The change in volume per atom and substitution energy of titanium-doped crystals, calculated

This table holds change in volume per atom and substitution energy of 10 titanium-doped crystals, all worked out by calculation in UPET with PET-OMAD-S.

| crystal | crystal structure | defect | change in volume (%) | substitution energy (eV) |
|---|---|---|---|---|
| ZrNi2Si2 | I4/mmm | Ti-doped, cell of 25 atoms | -1.1 | 1.02 |
| LuH2 | fluorite | Ti-doped, cell of 24 atoms | -6.3 | 0.66 |
| YScInN3 | P3m1 | Ti-doped, cell of 24 atoms | -2.8 | 0.51 |
| Zr2HfCN2 | P3m1 | Ti-doped, cell of 24 atoms | -1.4 | 0.38 |
| Sc2AlN3 | Immm | Ti-doped, cell of 30 atoms | -1.3 | 0.29 |
| ZrHfV4 | F-43m | Ti-doped, cell of 24 atoms | -1.1 | 0.09 |
| Hf2CO | R-3m | Ti-doped, cell of 28 atoms | -1.1 | 0.02 |
| Nb2AsP | Cm | Ti-doped, cell of 24 atoms | -0.2 | -0.30 |
| TaNb3C4 | Pmm2 | Ti-doped, cell of 32 atoms | -0.5 | -0.43 |
| TaW2N3 | R32 | Ti-doped, +2% biaxial strain in the (0001) plane, cell of 24 atoms | -0.7 | -1.77 |

On the whole, the substitution energy is lower where the change in volume per atom is larger. One exception: Ti-doped ZrNi2Si2 has a larger change in volume per atom than Ti-doped Zr2HfCN2, -1.1 % against -1.4 %, but a higher substitution energy, 1.02 eV against 0.38 eV. Likewise for Ti-doped Nb2AsP and Ti-doped TaW2N3. The change in volume per atom of Ti-doped Nb2AsP is larger (-0.2 % against -0.7 %), but its substitution energy is higher (-0.30 eV against -1.77 eV). Each defect is neutral, and its energy assumes that atoms come from or go to the pure elements.